For this exercise, 14 gallium vacancies were calculated with LDA in GPAW, and the table gives their maximum shift of a host atom and outward shift of the neighbours.

\begin{tabular}{lrrrr}
\hline
crystal & crystal structure & defect & max. shift of a host atom (Å) & mean outward shift of neighbours (Å) \\
\hline
Ga2CS & R3m & Ga vacancy (3-fold site), cell of 27 atoms & 0.2 & 0.250 \\
GaP & zinc blende & Ga vacancy, cell of 31 atoms & 0.2 & -0.183 \\
Al2Ga2InAs5 & Imm2 & Ga vacancy (site 2 of 2), cell of 29 atoms & 0.3 & -0.251 \\
Ga2InAs3 & Cm & Ga vacancy (site 2 of 4), cell of 23 atoms & 0.4 & -0.269 \\
Ga2AsP & Cmm2 & Ga vacancy (site 4 of 4), cell of 31 atoms & 0.4 & -0.269 \\
GaIn2As3 & I-4m2 & Ga vacancy, cell of 29 atoms & 0.3 & -0.284 \\
Ga3InAs4 & P-4m2 & Ga vacancy (site 2 of 2), cell of 31 atoms & 0.3 & -0.285 \\
AlGa3Sb4 & R3m & Ga vacancy (site 1 of 3), cell of 31 atoms & 0.4 & -0.299 \\
GaInAs2 & P-4m2 & Ga vacancy, cell of 31 atoms & 0.3 & -0.311 \\
AlGaInAs3 & Pmm2 & Ga vacancy, cell of 23 atoms & 0.6 & -0.312 \\
Ga5In3As8 & Amm2 & Ga vacancy (site 1 of 3), cell of 31 atoms & 0.4 & -0.314 \\
AlGa3Sb2As2 & P3m1 & Ga vacancy (next to 1 As and 3 Sb), cell of 31 atoms & 0.4 & -0.327 \\
Ga6AsP5 & P3m1 & Ga vacancy (site 6 of 6), cell of 35 atoms & 0.4 & -0.338 \\
KGa3 & I-4m2 & Ga vacancy (4-fold site), cell of 23 atoms & 0.6 & -0.566 \\
\hline
\end{tabular}

The largest outward shift of the neighbours in the table is that of the Ga vacancy in Ga2CS, at 0.250 Å. At the other end stands the Ga vacancy in KGa3, with −0.566 Å. Crystals with a larger outward shift of the neighbours mostly have a smaller maximum shift of a host atom. Check the Ga vacancy in Ga2InAs3 and the Ga vacancy in GaInAs2 for yourself. The Ga vacancy in Ga2InAs3 has the larger outward shift of the neighbours (−0.269 Å, against −0.311 Å for the Ga vacancy in GaInAs2), yet its maximum shift of a host atom (0.4 Å) is larger than that of the Ga vacancy in GaInAs2 (0.3 Å). Another exception is found when we compare the Ga vacancy in AlGaInAs3 with the Ga vacancy in Ga6AsP5. The outward shift of the neighbours of the Ga vacancy in AlGaInAs3 is larger, −0.312 Å against −0.338 Å, but its maximum shift of a host atom is larger: 0.6 Å for the Ga vacancy in AlGaInAs3 and 0.4 Å for the Ga vacancy in Ga6AsP5.